## Computed volume per atom, elastic constant C11, Young's modulus and transverse speed of sound of crystals that contain calcium

Here are 7 crystals that contain calcium with their volume per atom, elastic constant C11, Young's modulus and transverse speed of sound, calculated with r2SCAN using the unnamed code.

```
crystal             structure  volume per atom (Å³)  C11 (GPa)  Young's modulus (GPa)  transverse speed of sound (km/s)
BaSr2CaSb2O              I4mm                31.349       82.9                     59                              2.28
Ca3GeAs                 Pm-3m                32.737       85.5                     53                              2.80
Ca2Ti2O5               P4/mmm                12.090      335.1                    199                              4.45
Ca2AlRuO6               Fm-3m                10.860      346.8                    277                              4.86
BaCaHf2O6              P4/mmm                14.086      353.8                    244                              3.60
CaTiO3       cubic perovskite                11.429      372.4                    291                              5.43
CaRuO3       cubic perovskite                11.779      409.5                    227                              4.04
```

Looking at volume per atom, Ca3GeAs comes out highest at 32.737 Å³ and Ca2AlRuO6 lowest at 10.860 Å³. Crystals with a larger volume per atom mostly have a lower transverse speed of sound, though not in every case. Compare Ca3GeAs with BaSr2CaSb2O. The volume per atom of Ca3GeAs is larger (32.737 Å³ against 31.349 Å³), and still its transverse speed of sound of 2.80 km/s is higher than that of BaSr2CaSb2O, which is 2.28 km/s.